What this table holds is the Debye temperature and mean nearest-neighbour distance of 12 crystals of space group P-4m2 that contain selenium. None of it is measured: every value comes from PET-OMat-S calculations run in UPET.

```
crystal,elastic Debye temperature (K),mean nearest-neighbour distance (Å)
Al3CuAs2Se2,336.4,2.4520
Mg2SeS,289.9,2.5096
Mg3Zn3Se4S2,279.5,2.4652
MgZn3Se4,262.7,2.5029
Zn3CdSe4,243.7,2.5154
Zn2TeSe,233.7,2.5547
Zn3HgSe4,226.1,2.5176
MgMnSe2,212.0,2.5634
GaAgSe2,206.4,2.5245
ZnHgSe2,191.4,2.5762
Cd2TeSe,168.5,2.7491
Hg2TeSe,141.7,2.7755
```

Of all the crystals here, the mean nearest-neighbour distance is largest for Hg2TeSe (2.7755 Å) and smallest for Al3CuAs2Se2 (2.4520 Å). Looking across the table, a higher Debye temperature tends to come with a smaller mean nearest-neighbour distance. An exception is Mg2SeS: its Debye temperature is higher than that of Mg3Zn3Se4S2 (289.9 K against 279.5 K), yet its mean nearest-neighbour distance is larger (2.5096 Å against 2.4652 Å). The series Zn2TeSe 2.5547 Å, Cd2TeSe 2.7491 Å, Hg2TeSe 2.7755 Å swaps a single element for the next one down its group, and the mean nearest-neighbour distance goes up each time.